# Point defects in crystals that contain tin: calculated outward shift of the neighbours, defect formation energy and maximum shift of a host atom

The table gives the outward shift of the neighbours, defect formation energy and maximum shift of a host atom of 15 point defects in crystals that contain tin, all of which I computed at the PBEsol level using VASP.

```
crystal,crystal structure,defect,mean outward shift of neighbours (Å),defect formation energy (eV),max. shift of a host atom (Å)
Si3SnC4,Cm,"Sn-on-Si antisite (site 1 of 3), cell of 32 atoms",0.17,2.401,0.220
Si4Ge5Sn,I-4m2,"Sn-on-Si antisite (site 1 of 2), cell of 30 atoms",0.17,0.184,0.196
SnPb4TeSe4,R3m,"Te-on-Se antisite (site 3 of 4), cell of 30 atoms",0.10,0.447,0.104
Mg2GeSnO6,R3,"Sn-on-Ge antisite, cell of 40 atoms",0.12,0.478,0.163
Ba2TiSnO6,Fm-3m,"Sn-on-Ti antisite, cell of 40 atoms",0.06,4.820,0.058
Zr2NiPtSn2,R3m,"Sn vacancy (10-fold site), cell of 23 atoms",0.01,4.868,0.092
TiSnPb2O6,R3m,"Ti-on-Pb antisite (site 2 of 2), cell of 30 atoms",-0.03,-0.531,0.148
Ge2SnS3,P3m1,"Ge vacancy (site 1 of 2), cell of 23 atoms",0.11,0.450,0.190
SnPb2S3,P-3m1,"Sn vacancy, cell of 23 atoms",0.05,1.683,0.071
PtSn,NiAs type,"Sn vacancy, cell of 31 atoms",0.05,2.726,0.076
LiCdPtSn,F-43m,"Sn-on-Pt antisite, cell of 32 atoms",0.14,2.368,0.243
Si3Ge2SnN8,Pm,"Ge vacancy (site 2 of 2), cell of 27 atoms",0.20,8.938,0.422
Si3Sn,Pmn2_1,"Sn vacancy, cell of 31 atoms",-0.37,2.989,0.685
Si4GeSnN8,Pm,"Ge-on-Si antisite (site 1 of 4), cell of 28 atoms",0.08,2.188,0.090
SnPb3Se4,Pm-3m,"Sn-on-Se antisite (next to 4 Pb and 2 Sn), cell of 32 atoms",0.04,2.151,0.047
```

The defect formation energy ranges from −0.531 eV for the Ti-on-Pb antisite in TiSnPb2O6 to 8.938 eV for the Ge vacancy in Si3Ge2SnN8. Sorting the crystals by maximum shift of a host atom reveals no clear pattern in the defect formation energy. The defects are treated as neutral, and each energy assumes that atoms are exchanged with the pure elements.